**Point defects in crystals that contain nickel: maximum shift of a host atom, outward shift of the neighbours and defect formation energy**

The table below lists the maximum shift of a host atom, outward shift of the neighbours and defect formation energy of 17 point defects in crystals that contain nickel, calculated at the PET-OMat-S level with UPET.

| crystal | crystal structure | defect | max. shift of a host atom (Å) | mean outward shift of neighbours (Å) | defect formation energy (eV) |
|---|---|---|---|---|---|
| ZrZnNi4 | F-43m | Zr vacancy, cell of 23 atoms | 0.321 | -0.07 | 4.06 |
| MnCoNi6 | P4/mmm | Mn-on-Co antisite, cell of 32 atoms | 0.027 | 0.03 | -0.57 |
| NiSe | R3m | Se vacancy, cell of 29 atoms | 0.154 | 0.12 | 1.68 |
| AlNiCu | P3m1 | Cu vacancy, cell of 26 atoms | 0.032 | -0.01 | 1.20 |
| Al2Ni | CdI2 type | Al vacancy, cell of 26 atoms | 0.053 | 0.02 | 1.23 |
| Al5Ni | P2/m | Ni-on-Al antisite (next to 8 Al and 4 Ni), cell of 36 atoms | 0.196 | -0.03 | -0.22 |
| Al4CoNiRu2 | R-3m | Ni-on-Co antisite, cell of 32 atoms | 0.030 | 0.03 | -0.13 |
| Ni3Pb2S2 | R-3m | Pb vacancy (6-fold site), cell of 27 atoms | 0.085 | 0.07 | 1.22 |
| CoNi3Si8 | I4/mmm | Si-on-Ni antisite (site 1 of 2), cell of 24 atoms | 0.104 | 0.10 | 3.55 |
| FeCoNi | I4mm | Co vacancy, cell of 26 atoms | 0.026 | -0.01 | 1.59 |
| FeNi3 | I4/mmm | Ni vacancy (site 2 of 2), cell of 31 atoms | 0.050 | -0.03 | 1.77 |
| ScNi2 | cubic Laves | Ni vacancy, cell of 23 atoms | 0.025 | -0.02 | 2.10 |
| LaNiBi | half-Heusler | Bi vacancy, cell of 23 atoms | 0.224 | 0.22 | 3.03 |
| FeCo2NiB2 | Cm | Co-on-Ni antisite, cell of 36 atoms | 0.025 | 0.00 | -0.11 |
| CoNiCu | P3m1 | Ni-on-Co antisite, cell of 27 atoms | 0.011 | 0.00 | -0.09 |
| FeNi6Os | C2/m | Fe-on-Os antisite, cell of 32 atoms | 0.025 | -0.01 | -0.84 |
| CoNiSi4 | R-3m | Si-on-Co antisite, cell of 36 atoms | 0.190 | 0.14 | 3.33 |

The outward shift of the neighbours ranges from -0.07 Å for the Zr vacancy in ZrZnNi4 to 0.22 Å for the Bi vacancy in LaNiBi. In this table there is no clear relationship between maximum shift of a host atom and outward shift of the neighbours.

Only neutral defects are considered. Their energies assume exchange of atoms with the pure elements.